# Calculated mean nearest-neighbour distance and lattice parameter c of crystals with the hcp structure

For 7 crystals with the hcp structure, we calculated the mean nearest-neighbour distance and lattice parameter c with PBE+SOC, using VASP, and collect the results in the following table.

| crystal | mean nearest-neighbour distance (Å) | c (Å) |
|---|---|---|
| Y | 3.535 | 5.671 |
| Ti | 2.877 | 4.650 |
| Ru | 2.652 | 4.277 |
| Lu | 3.395 | 5.454 |
| Na | 3.715 | 6.164 |
| Re | 2.754 | 4.479 |
| Tc | 2.706 | 4.386 |

Ranking the crystals by lattice parameter c gives exactly the same order as ranking them by mean nearest-neighbour distance.